## Point defects in crystals that contain oxygen: distance to the site's neighbours, change in volume per atom, maximum atomic spin moment and gap between filled and empty levels

In this exercise we look at 7 point defects in crystals that contain oxygen. For each one, the distance to the site's neighbours, change in volume per atom, maximum atomic spin moment and gap between filled and empty levels were calculated with r2SCAN, using the unnamed plane-wave code.

| crystal | crystal structure | defect | mean distance to neighbours (Å) | change in volume (%) | max. spin moment of an atom (μB) | gap between filled and empty levels (eV) |
|---|---|---|---|---|---|---|
| AlCuO2 | P6_3/mmc | Br-doped, cell of 32 atoms | 2.4628 | 6.335 | 0.2 | 0.00 |
| NbAlO4 | C2/m | P-doped, cell of 48 atoms | 2.2757 | 2.490 | 0.4 | 1.36 |
| HfO2 | P2_1/c | 12.5% Cd | 2.2755 | 1.726 | 0.5 | 0.03 |
| MnIn2O4 | spinel | N-doped, cell of 28 atoms | 2.1231 | -0.755 | 4.1 | 0.34 |
| Li2TaNbO6 | R3 | Zr-doped, cell of 40 atoms | 2.0877 | 1.322 | 0.1 | 0.00 |
| MnAl2O4 | spinel | Fe-doped, cell of 56 atoms | 1.9802 | -0.252 | 3.9 | 0.00 |
| GeNi2O4 | spinel | Al-doped, cell of 28 atoms | 1.9329 | -0.295 | 1.6 | 0.00 |

Comparing the columns, crystals with a larger distance to the site's neighbours mostly have a larger change in volume per atom as well. Compare N-doped MnIn2O4 and Fe-doped MnAl2O4. N-doped MnIn2O4 has the larger distance to the site's neighbours, 2.1231 Å against 1.9802 Å. But its change in volume per atom, -0.755 %, is smaller than the -0.252 % of Fe-doped MnAl2O4. If we sort by distance to the site's neighbours, Br-doped AlCuO2 comes out on top with 2.4628 Å and Al-doped GeNi2O4 ends up last with 1.9329 Å.